We calculated the density and volume per atom of 14 crystals of the CsCl type with PBEsol+D3(BJ), using the unnamed plane-wave code, and the results are collected in the following table.

```json
[
  {"crystal": "InPd", "density (g/cm³)": 11.1, "volume per atom (Å³)": 16.51},
  {"crystal": "TiNi", "density (g/cm³)": 7.0, "volume per atom (Å³)": 12.61},
  {"crystal": "CaIn", "density (g/cm³)": 5.0, "volume per atom (Å³)": 25.82},
  {"crystal": "TiPd", "density (g/cm³)": 8.7, "volume per atom (Å³)": 14.79},
  {"crystal": "PbTe", "density (g/cm³)": 9.8, "volume per atom (Å³)": 28.32},
  {"crystal": "TlCl", "density (g/cm³)": 7.8, "volume per atom (Å³)": 25.47},
  {"crystal": "TlBr", "density (g/cm³)": 8.3, "volume per atom (Å³)": 28.35},
  {"crystal": "AlNi", "density (g/cm³)": 6.3, "volume per atom (Å³)": 11.34},
  {"crystal": "HfPd", "density (g/cm³)": 13.7, "volume per atom (Å³)": 17.21},
  {"crystal": "TiCo", "density (g/cm³)": 7.3, "volume per atom (Å³)": 12.22},
  {"crystal": "TaN", "density (g/cm³)": 16.4, "volume per atom (Å³)": 9.84},
  {"crystal": "YCu", "density (g/cm³)": 6.6, "volume per atom (Å³)": 19.11},
  {"crystal": "ZnNi", "density (g/cm³)": 9.5, "volume per atom (Å³)": 10.88},
  {"crystal": "NaCl", "density (g/cm³)": 2.5, "volume per atom (Å³)": 19.32}
]
```

The largest volume per atom in the table is that of TlBr, at 28.35 Å³, whereas TaN, at 9.84 Å³, has the smallest. Within this set, the density does not vary in any consistent way with the volume per atom. Expressed in u and Å³, the mean atomic mass and the volume per atom give the density as their quotient, which becomes a value in g/cm³ after multiplication by 1.6605. Those 3 crystals that contain nickel show a mean volume per atom of 11.61 Å³, whereas the others show 19.72 Å³.